### A computational survey of band gaps in crystals that contain arsenic

Calculated values of the band gaps are presented for 9 crystals that contain arsenic. The calculations were carried out with VASP 6.6.1 at the LAK level. The calculations employ structures relaxed in advance with r2SCAN. Unlike the other columns, the mean atomic mass is determined by the formula and not by calculation.

| crystal | structure | band gap (eV) | mean atomic mass (u) |
|---|---|---|---|
| Al6AsN5 | Cm | 0.57 | 25.57 |
| Al2GaAs2P | I-4m2 | 2.09 | 50.75 |
| Mg6Sb3As | R-3m | 0.46 | 58.60 |
| Al3In2As3P2 | R3m | 1.64 | 59.73 |
| CoAs | NiAs type | 0.00 | 66.93 |
| BaFe2AsP | I4mm | 0.00 | 70.98 |
| Ga3SbAs2 | Cm | 0.29 | 80.13 |
| LaPd2AsP | I4mm | 0.00 | 91.53 |
| TaAs | wurtzite | 0.00 | 127.94 |

The 3 crystals that contain aluminium have a mean band gap of 1.43 eV, compared with 0.12 eV for the remainder. In broad terms, the mean atomic mass tends to be lower where the band gap is larger. Comparing Ga3SbAs2 with CoAs illustrates a departure from the trend. With a band gap of 0.29 eV against 0.00 eV, Ga3SbAs2 might be expected to follow the pattern, yet its mean atomic mass of 80.13 u is higher than the 66.93 u found for CoAs.